Crystals with the cubic perovskite structure: volume per atom, band gap and Poisson's ratio

The table contains 6 crystals with the cubic perovskite structure together with their volume per atom, band gap and Poisson's ratio, which were calculated with vdW-DF-cx in VASP.

\begin{tabular}{lrrr}
\hline
crystal & volume per atom (Å³) & band gap (eV) & Poisson's ratio \\
\hline
BaNbO3 & 13.86 & 0.000 & 0.281 \\
HfGeO3 & 13.43 & 1.466 & 0.306 \\
ZrGeO3 & 13.79 & 1.389 & 0.318 \\
LaNbO3 & 13.37 & 0.000 & 0.419 \\
GeSnO3 & 12.97 & 1.737 & 0.299 \\
TiGeO3 & 11.41 & 2.033 & 0.300 \\
\hline
\end{tabular}

Sorting the crystals by band gap did not bring them into any recognisable order of Poisson's ratio. For TiGeO3 0.300, ZrGeO3 0.318, HfGeO3 0.306, where one element was exchanged for the one below it in its group, the Poisson's ratio showed no steady trend. The highest Poisson's ratio in the table was found for LaNbO3, at 0.419, while the lowest Poisson's ratio was that of BaNbO3, at 0.281.